### Crystals that contain oxygen compared by elastic constant C12, elastic constant C44, Debye temperature and density

Below are 6 crystals that contain oxygen with their elastic constant C12, elastic constant C44, Debye temperature and density, all calculated with AM05 using SIESTA 5.4.2.

| crystal | C12 (GPa) | C44 (GPa) | elastic Debye temperature (K) | density (g/cm³) |
|---|---|---|---|---|
| BaSr2Nb3O9 (P-3m1) | 116 | 116.77 | 554 | 6.2 |
| BaTiO3 (R3m) | 71 | 52.61 | 475 | 6.0 |
| GeO2 (rutile) | 175 | 132.22 | 670 | 6.0 |
| BBiO4 (I-4) | 11 | 15.96 | 207 | 5.7 |
| MgIn2O4 (spinel) | 103 | 69.39 | 443 | 5.7 |
| Ba3GeO (Pm-3m) | 21 | 24.97 | 234 | 5.4 |

BaSr2Nb3O9 has the highest density in the table, 6.2 g/cm³. Ba3GeO has the lowest density, 5.4 g/cm³. Crystals with a higher Debye temperature mostly have a higher density. The tendency does not hold for GeO2 against BaSr2Nb3O9. With a Debye temperature of 670 K against 554 K, GeO2 still has a density of 6.0 g/cm³, which is lower than the 6.2 g/cm³ of BaSr2Nb3O9.